### Calculated density and volume per atom of crystals of space group R-3m

Below are the density and volume per atom of 9 crystals of space group R-3m. These were computed, not measured. We used PBE as run in SIESTA. Unlike the other columns, the mean atomic mass was not computed. It was derived from the formula.

```
crystal     density (g/cm³)  mean atomic mass (u)  volume per atom (Å³)
Bi                      9.3                208.98                37.429
Na3CuI4                 4.3                 80.01                31.002
Ca4Li2CdAg              2.9                 49.31                27.871
Mo3Sb2                  8.8                106.27                20.079
AgBiO2                  7.5                 87.21                19.389
NaLiBi2F12              3.8                 42.24                18.495
AlRu                    7.5                 64.03                14.250
Li2Al4NiPt              5.8                 46.95                13.506
LiScF4                  3.1                 21.31                11.385
```

Volume per atom and mean atomic mass tended to rise together. A larger volume per atom usually came with a higher mean atomic mass. The tendency failed for Na3CuI4 and Mo3Sb2. Na3CuI4 had a larger volume per atom (31.002 Å³ against 20.079 Å³). But its mean atomic mass of 80.01 u was lower than the 106.27 u of Mo3Sb2. The volume per atom was largest for Bi (37.429 Å³) and smallest for LiScF4 (11.385 Å³).